Calculated mean nearest-neighbour distance and density of states near the Fermi level for crystals that contain niobium

For each of 9 crystals that contain niobium, the table gives the mean nearest-neighbour distance and density of states near the Fermi level as calculated with SCAN+rVV10 in VASP 6.6.1.

```
crystal	structure	mean nearest-neighbour distance (Å)	DOS within 0.2 eV of the Fermi level (states/eV per atom)
NbAl5Ir2	I4/mmm	2.58	0.08
NbAl5Pt2	I4/mmm	2.58	0.38
NbAl5Ni2	I4/mmm	2.48	0.26
NbV5C3	P31m	2.02	0.42
NbMoSi4	P4/mmm	2.63	0.23
Li2NbF6	P-31m	1.97	1.44
NbMo	Cmmm	2.76	0.59
MgNbPt2	P4/mmm	2.74	0.34
Ta3Nb	Fm-3m	2.83	1.33
```

Values of density of states near the Fermi level range from 0.08 states/eV per atom for NbAl5Ir2 to 1.44 states/eV per atom for Li2NbF6. No clear link between the density of states near the Fermi level and the mean nearest-neighbour distance appears in these data. The 3 crystals that contain aluminium have a mean density of states near the Fermi level of 0.24 states/eV per atom, against 0.72 states/eV per atom for the others.